Below, the minimum direct gap and lattice parameter c of 11 crystals of space group I4/mcm that contain oxygen are shown. These values were obtained from PBEsol calculations in CP2K.

```
crystal,minimum direct gap (eV),c (Å)
SrPbO3,0.33,8.800
BaZrO3,3.04,8.419
SrZrO3,3.69,8.367
SrHfO3,4.11,8.237
SrTiO3,1.83,7.827
CaTiO3,2.30,7.777
AlBiO3,1.51,7.687
LaAlO3,3.40,7.630
LuAlO3,3.86,7.368
AlInO3,0.72,7.219
ScAlO3,2.73,7.165
```

Of all entries, the lattice parameter c of SrPbO3 is largest (8.800 Å). That of ScAlO3 is smallest (7.165 Å). Between minimum direct gap and lattice parameter c, no clear connection appears in this table.